### Calculated band gap and volume per atom for crystals of space group I-4

The numbers below are calculated, not measured. They give band gap and volume per atom for 21 crystals of space group I-4, from PBEsol runs in VASP.

```
crystal      band gap (eV)  volume per atom (Å³)
MgCd4S5              1.438                 24.35
CdAgAuSiSe4          0.000                 24.92
MgCdSi2As4           1.101                 23.55
ZnCdSiTe4            1.406                 31.31
GaCdBiS4             1.378                 25.20
ErYV2O8              0.639                 11.56
AlInCuAuTe4          0.173                 29.59
CdAg2SiTe4           0.535                 30.56
AlInCdTe4            1.183                 32.89
MgCu4O5              0.000                 11.24
Al2InAgTe4           0.000                 29.40
Zn2GaAgS4            1.229                 20.06
MgGa2SiAs4           0.468                 23.09
Ti2SiGeO8            2.571                  9.10
V4Ge5Sn              0.000                 17.70
AlGa4Bi5             0.000                 31.78
NbAsS4               0.329                 25.51
Cu2ZnSnSe4           0.000                 22.71
NbPS4                0.000                 24.36
ZrHfNb2O8            0.000                 10.73
AlAgSiTe4            0.912                 29.59
```

There is no clear trend between band gap and volume per atom in these crystals. The mean band gap is 0.058 eV for the 3 crystals that contain copper. For all others it is 0.733 eV.